**Calculated ionisation energy and electron affinity for films with (010) faces that contain oxygen**

The table lists the ionisation energy and electron affinity of 7 films with (010) faces that contain oxygen, calculated with LAK in VASP 6.6.1. Before these calculations, the structures had been relaxed with PBEsol.

| crystal | crystal structure | film | ionisation energy (eV) | electron affinity (eV) |
|---|---|---|---|---|
| ZrHfO4(010) | Pmmn | 5.4 Å | 4.970 | 2.0 |
| LiBeBO3(010) | P-1 | 11.9 Å | 6.463 | 1.3 |
| Al2SiGeO7(010) | Cm | 11.8 Å | 7.530 | 3.9 |
| SnSiO4(010) | Cmmm | 12.9 Å | 7.614 | 5.4 |
| GeSnO4(010) | Cmmm | 13.1 Å | 7.799 | 6.2 |
| Si3GeO8(010) | Immm | 9.0 Å | 8.173 | 4.2 |
| HfTiO4(010) | Pc | 10.5 Å | 8.357 | 4.6 |

Where the electron affinity is larger, the ionisation energy is usually higher as well. One exception is SnSiO4(010). It has a larger electron affinity than Si3GeO8(010), 5.4 eV against 4.2 eV, but a lower ionisation energy, 7.614 eV against 8.173 eV. At 8.357 eV, the ionisation energy of HfTiO4(010) is the highest in the table. That of ZrHfO4(010), at 4.970 eV, is the lowest.